Crystals of space group Cm, density and band gap

Calculated values of the density and band gap follow for 10 crystals of space group Cm. The method is PBEsol, and the program is the unnamed code. The mean atomic mass requires no calculation beyond the formula.

```
crystal,mean atomic mass (u),density (g/cm³),band gap (eV)
NiO2,30.23,4.6,1.0
Al3Cu2,41.61,4.8,0.0
Al3Ga5N8,33.85,5.1,2.6
MgZnBe5CdTe8,79.25,5.2,1.6
ScAl3N4,22.74,3.3,3.6
AlGaInBAs4,65.25,5.0,0.1
AlGa3O6,33.21,5.3,2.7
B4C,11.05,2.6,2.8
SiC3,16.03,3.3,0.7
Al3InSb4,85.35,4.7,0.9
```

A higher density generally goes with a higher mean atomic mass. An exception: AlGa3O6, with a higher density than Al3InSb4 (5.3 g/cm³ against 4.7 g/cm³), has a mean atomic mass of 33.21 u, which is lower than the 85.35 u of Al3InSb4. The lower density of Al3InSb4 comes from the room its atoms occupy (30.4 Å³ per atom, against 10.3 Å³ for AlGa3O6). Its mean atomic mass is higher, but density is mean atomic mass divided by volume per atom, and here the volume ratio is the greater. Highest value of density: AlGa3O6, 5.3 g/cm³. Lowest value: B4C, 2.6 g/cm³.

Calculated with PBEsol, band gaps usually come out smaller than measured.